# Computed Debye temperature, density, Poisson's ratio and shear modulus of crystals of space group C2

The Debye temperature, density, Poisson's ratio and shear modulus in the following table were computed in UPET 0.3.1 with PET-OMAD-S, for 8 crystals of space group C2.

| crystal | elastic Debye temperature (K) | density (g/cm³) | Poisson's ratio | shear modulus (GPa) |
|---|---|---|---|---|
| Mg2Cd2P2BrCl | 190.01 | 3.43 | 0.3305 | 10.1 |
| ScInSi2O7 | 576.81 | 4.20 | 0.3208 | 65.1 |
| Cd2Sn2As3P | 238.49 | 5.48 | 0.2988 | 25.5 |
| AlIn3Sb2As2 | 225.14 | 5.34 | 0.2957 | 23.5 |
| Zn4SiSn3As8 | 267.95 | 5.35 | 0.2882 | 29.1 |
| Al2GaIn2Sb4As | 233.61 | 5.11 | 0.2863 | 24.3 |
| Ta4AsP3 | 394.61 | 11.67 | 0.2752 | 104.4 |
| Ge3Sn3N8 | 396.91 | 6.27 | 0.2410 | 50.0 |

The lowest density belongs to Mg2Cd2P2BrCl, at 3.43 g/cm³. The highest belongs to Ta4AsP3, at 11.67 g/cm³. Crystals with a higher Poisson's ratio mostly have a lower density. Cd2Sn2As3P and Al2GaIn2Sb4As go against this. The Poisson's ratio of Cd2Sn2As3P is higher (0.2988 against 0.2863), but its density is higher than that of Al2GaIn2Sb4As (5.48 g/cm³ against 5.11 g/cm³).

Some of these crystals exist only on paper, and calculations like these don't show which of them can actually be made.